The surface energy and band gap in the following table were computed in the unnamed code with r2SCAN, for 19 films that contain oxygen.

| crystal | crystal structure | film | surface energy (J/m²) | band gap (eV) |
|---|---|---|---|---|
| RuO2(110) | Pa-3 | 6.8 Å | 1.89 | 0.0 |
| Y2BiO2(101) | I4/mmm | 3.7 Å | 0.90 | 0.0 |
| SiGeO4(100) | P2_1 | 13.0 Å | 1.53 | 2.0 |
| ZnCdO2(010) | Pmn2_1 | 18.3 Å | 2.33 | 0.0 |
| Ba4P2O(110) | Cmce | 13.0 Å | 0.60 | 1.2 |
| GeSnO4(001) | P2_1/c | 7.7 Å | 1.63 | 1.7 |
| HfTiO4(001) | P2/c | 10.3 Å | 1.27 | 2.6 |
| MoGeO2(11-20) | R-3m | 8.4 Å | 1.04 | 0.0 |
| LaBiO4(001) | C2/c | 4.1 Å | 0.71 | 1.6 |
| Sr2CoCu2S2O2(100) | I4/mmm | 3.8 Å | 0.74 | 0.0 |
| ZrO2(101) | P4_2/nmc | 11.8 Å | 1.26 | 4.2 |
| CuO(101) | P4_2/mmc | 7.7 Å | 0.81 | 0.0 |
| ZrGeO4(100) | C2/m | 5.6 Å | 0.74 | 4.2 |
| Cs2CuAuO2(010) | C2/m | 5.8 Å | 0.22 | 1.2 |
| Mg2Zn3CdO6(10-10) | P31m | 14.9 Å | 1.29 | 1.9 |
| ZnGeO3(10-11) | R-3 | 4.1 Å | 0.92 | 2.8 |
| InBiO3(11-20) | R3c | 11.7 Å | 1.08 | 2.8 |
| Ba2Cu3O5(100) | Cmmm | 5.9 Å | 0.74 | 0.0 |
| Ta2O5(010) | Pmmn | 19.7 Å | 0.82 | 1.5 |

In this table, the band gap and the surface energy are not related in any clear way. Of all the crystals here, ZnCdO2(010) has the highest surface energy (2.33 J/m²), while Cs2CuAuO2(010) has the lowest (0.22 J/m²). Taking the 4 crystals that contain copper on their own, their surface energy averages 0.63 J/m², against 1.20 J/m² for the rest.